Calculations with PET-OMAD-S in UPET provided the minimum optical phonon frequency, Grüneisen parameter and isotopically pure lattice thermal conductivity at 300 K of 7 crystals that contain sulfur, which are listed in the table below.

| crystal | structure | min. optical phonon at Γ (cm⁻¹) | Grüneisen parameter at 300 K | lattice thermal conductivity at 300 K, single isotopes (W/(m K)) |
|---|---|---|---|---|
| AgGaS2 | I-42d | 35 | 0.71 | 1.75 |
| Cd2HgS3 | P3m1 | 27 | 0.28 | 2.46 |
| Cd3HgS4 | P-4m2 | 30 | 0.39 | 2.80 |
| RbScS2 | R-3m | 88 | 1.57 | 4.28 |
| KYS2 | R-3m | 102 | 1.40 | 4.66 |
| CdZnS2 | P3m1 | 54 | 0.61 | 7.23 |
| MgZn2S3 | P3m1 | 59 | 0.62 | 17.55 |

The table shows a tendency for the Grüneisen parameter to be larger in crystals whose minimum optical phonon frequency is higher. KYS2 and RbScS2 run against this tendency. KYS2 has the higher minimum optical phonon frequency of the two (102 cm⁻¹ and 88 cm⁻¹), while its Grüneisen parameter is smaller (1.40 and 1.57). Among these crystals, RbScS2 has the largest Grüneisen parameter, at 1.57, and Cd2HgS3 the smallest, at 0.28. The mean Grüneisen parameter is 0.43 among the 3 crystals that contain cadmium and 1.07 among the others.